### Crystals that contain calcium: volume per atom and elastic constant C44

For this exercise I calculated the volume per atom and elastic constant C44 of 10 crystals that contain calcium with SevenNet-0, running SevenNet, and collected the results in the table below. I did not calculate the mean atomic mass. It comes directly from the chemical formula.

```
crystal     structure  volume per atom (Å³)  mean atomic mass (u)  C44 (GPa)
Ca2TaAlO6      P4/mmm                11.886                 38.41       81.5
CaFeCO2        P4/mmm                11.012                 27.99       35.6
Ca3SnSe         Pm-3m                31.857                 63.58       14.6
Ca2MnFeSi2      P-4m2                19.494                 41.18       30.8
Ca2Ir3O8         R-3m                13.362                 60.37       20.5
CaLaBi         I4/mmm                33.624                129.32       12.6
Ca2PbCl6        P-3m1                26.885                 55.56       22.1
SrCaBi         I4/mmm                37.061                112.23        7.4
SrCa6Pb        P4/mmm                39.056                 66.91        8.2
CaZnO2       I4_1/amd                12.153                 34.36       40.0
```

Crystals with a larger volume per atom mostly have a lower elastic constant C44. There are exceptions, such as Ca2TaAlO6 and CaFeCO2: Ca2TaAlO6 has the larger volume per atom (11.886 Å³ against 11.012 Å³), yet its elastic constant C44 is higher (81.5 GPa against 35.6 GPa). The elastic constant C44 ranges from 7.4 GPa for SrCaBi up to 81.5 GPa for Ca2TaAlO6. Averaged over the 4 crystals that contain oxygen, the elastic constant C44 is 44.4 GPa, against 15.9 GPa for the rest.